In this exercise we look at 15 crystals of three elements. Their volume per atom and density were calculated with PET-OMat-S, using UPET, and are listed in the table. The mean atomic mass follows from the chemical formula alone and did not need any calculation.

\begin{tabular}{lrrr}
\hline
crystal & mean atomic mass (u) & volume per atom (Å³) & density (g/cm³) \\
\hline
TiZnO3 (cubic perovskite) & 32.2 & 11.382 & 4.7 \\
NaZnAs (half-Heusler) & 54.4 & 21.364 & 4.2 \\
CsRe2P2 (I4/mmm) & 113.5 & 23.204 & 8.1 \\
NaHgAs (P4/nmm) & 99.5 & 24.976 & 6.6 \\
SrRuO3 (cubic perovskite) & 47.3 & 12.510 & 6.3 \\
Ti2CrN3 (P-3m1) & 31.6 & 9.320 & 5.6 \\
LiAlSi (half-Heusler) & 20.7 & 17.432 & 2.0 \\
Ga3AlAs4 (P-4m2) & 67.0 & 23.746 & 4.7 \\
Ta2SiGe (Pmmm) & 115.7 & 16.472 & 11.7 \\
Al4CuRh (Cmmm) & 45.7 & 16.651 & 4.6 \\
ScZrGa2 (Pmmm) & 68.9 & 18.889 & 6.1 \\
Li2CrO3 (Cc) & 19.0 & 8.517 & 3.7 \\
LaNi2P2 (I4/mmm) & 63.6 & 15.566 & 6.8 \\
LiCo3O6 (C2/m) & 28.0 & 10.117 & 4.6 \\
DyGa5Co (P4/mmm) & 81.4 & 17.401 & 7.8 \\
\hline
\end{tabular}

In most cases, a crystal with a higher mean atomic mass also has a larger volume per atom. Against this tendency, SrRuO3 has a higher mean atomic mass than LiAlSi (47.3 u against 20.7 u) and still a smaller volume per atom (12.510 Å³ against 17.432 Å³). Take CsRe2P2 (mean atomic mass 113.5 u, volume per atom 23.204 Å³) and Ta2SiGe (mean atomic mass 115.7 u, volume per atom 16.472 Å³): nearly the same mean atomic mass, but clearly different volume per atom.